## A table of net spin moment per atom and Fermi velocity for crystals of three elements

Take 6 crystals of three elements. Their net spin moment per atom and Fermi velocity were worked out with PBEsol in PySCF 2.15.1, and that is what the table shows. Before any of this, the structures had been relaxed with a different method, PBE. The mean atomic mass isn't a result of the calculations. It follows directly from the formula.

```
crystal  structure  mean atomic mass (u)  net moment per atom (μB)  mean Fermi velocity (×10⁵ m/s)
GdGaGe       P-6m2                   100                      2.36                            5.42
EuSnN2        P3m1                    75                      1.68                            1.24
NdGaGe       P-6m2                    96                      1.29                            0.53
Al2CoPt    Heusler                    77                      0.28                            6.90
FeCoB2        Amm2                    34                      0.23                            2.07
Al2CoNi    Heusler                    43                      0.20                            4.21
```

The net spin moment per atom and the mean atomic mass go the same way on the whole, in that the larger the one, the higher the other, as a rule rather than without fail. An exception is EuSnN2: its net spin moment per atom is larger than that of NdGaGe (1.68 μB against 1.29 μB), yet its mean atomic mass is lower (75 u against 96 u). Averaged over the 3 crystals that contain cobalt, the net spin moment per atom is 0.24 μB. For the remaining ones it is 1.78 μB.